All values in the table are calculated results: the work function and mean nearest-neighbour distance of 9 films that contain cadmium, obtained with PBEsol in GPAW.

```
crystal         crystal structure                     film  work function (eV)  mean nearest-neighbour distance (Å)
SrCaCdPt2(010)               Imm2                    8.8 Å                 3.3                                 2.77
CdPb(11-20)               WC type                    8.5 Å                 3.8                                 3.05
Zr3Cd(111)             Cu3Au type                    5.1 Å                 4.0                                 2.98
Cd3Ge2(111)                     –  13 Å, Ge at the surface                 4.3                                 2.96
CdAu(11-20)               WC type                    9.1 Å                 4.3                                 2.79
CdO(110)                rock salt                    5.0 Å                 4.9                                 2.29
CdSe(110)               rock salt                    6.0 Å                 4.9                                 2.76
Cd3Se2S(001)                 Immm                   17.7 Å                 5.0                                 2.70
CdS(110)                rock salt                    5.7 Å                 5.0                                 2.65
```

In general, the work function goes down as the mean nearest-neighbour distance goes up, although not in every case. One case that goes against this is Zr3Cd(111) compared with SrCaCdPt2(010). With a mean nearest-neighbour distance of 2.98 Å against 2.77 Å, Zr3Cd(111) has the larger mean nearest-neighbour distance, but its work function of 4.0 eV is larger than the 3.3 eV of SrCaCdPt2(010). The mean nearest-neighbour distance is almost the same for SrCaCdPt2(010) (2.77 Å) and CdAu(11-20) (2.79 Å), while the work function differs clearly: 3.3 eV against 4.3 eV.